For this exercise, the Young's modulus and elastic constant C44 of 10 crystals of space group P-6m2 were calculated with SevenNet-l3i5, using SevenNet 0.13.0, and collected in the table below.

| crystal | Young's modulus (GPa) | C44 (GPa) |
|---|---|---|
| ZrHfN2 | 344.9 | 118.6 |
| Ta2V3C5 | 328.0 | 94.6 |
| TaV2C3 | 160.1 | 77.5 |
| Hf4AlGeC2 | 164.3 | 70.0 |
| Sc2ZnGeN4 | 105.2 | 60.7 |
| Mo2GeC | 178.5 | 50.8 |
| La3ScGe3 | 58.4 | 37.5 |
| Co3Cu5 | 104.2 | 22.7 |
| RbIn6Ag4 | 20.6 | 9.1 |
| Zr3Ta2C5 | 131.3 | 6.0 |

On the whole, the elastic constant C44 was higher where the Young's modulus was higher. This did not hold for Zr3Ta2C5 and La3ScGe3. Although the Young's modulus was higher for Zr3Ta2C5 (131.3 GPa) than for La3ScGe3 (58.4 GPa), the elastic constant C44 of Zr3Ta2C5 (6.0 GPa) was lower than that of La3ScGe3 (37.5 GPa). Another departure appeared when Mo2GeC was compared with TaV2C3. Although Mo2GeC had a higher Young's modulus (178.5 GPa versus 160.1 GPa), the elastic constant C44 we obtained for it, 50.8 GPa, was lower than that of TaV2C3, which was 77.5 GPa. Of all entries, ZrHfN2 had the highest Young's modulus (344.9 GPa) and RbIn6Ag4 the lowest Young's modulus (20.6 GPa).